# Table of density of states near the Fermi level, Fermi velocity and minimum optical phonon frequency for crystals that contain silicon

Calculated density of states near the Fermi level, Fermi velocity and minimum optical phonon frequency are given here for 9 crystals that contain silicon. The method is r2SCAN, and the program is the unnamed code. Mean atomic masses come from the chemical formula alone.

```
crystal      structure  DOS within 0.2 eV of the Fermi level (states/eV per atom)  mean atomic mass (u)  mean Fermi velocity (×10⁵ m/s)  min. optical phonon at Γ (cm⁻¹)
IrRuSiGe          P4mm                                                        0.4                    99                            5.56                               33
WMoSiB            P3m1                                                        0.6                    80                            3.64                              172
AuPdSiSb          P3m1                                                        0.4                   113                            8.62                               44
TiSi         NiAs type                                                        0.5                    38                            5.30                              178
HfNbSi2           R-3m                                                        0.5                    82                            4.16                              137
Cd2Si     antifluorite                                                        0.2                    84                            9.21                              101
Fe2PtSi          F-43m                                                        0.4                    84                            5.89                              187
SiGe2C            Pmm2                                                        0.2                    46                            9.55                              143
NiSi2         fluorite                                                        0.3                    38                            6.62                              318
```

The minimum optical phonon frequency is highest for NiSi2 (318 cm⁻¹). It is lowest for IrRuSiGe (33 cm⁻¹). The table shows a tendency. As the minimum optical phonon frequency grows, the mean atomic mass mostly falls. The tendency fails for Fe2PtSi and SiGe2C. The minimum optical phonon frequency is 187 cm⁻¹ for Fe2PtSi and 143 cm⁻¹ for SiGe2C. The mean atomic mass is 84 u for Fe2PtSi and 46 u for SiGe2C, so that of Fe2PtSi is higher.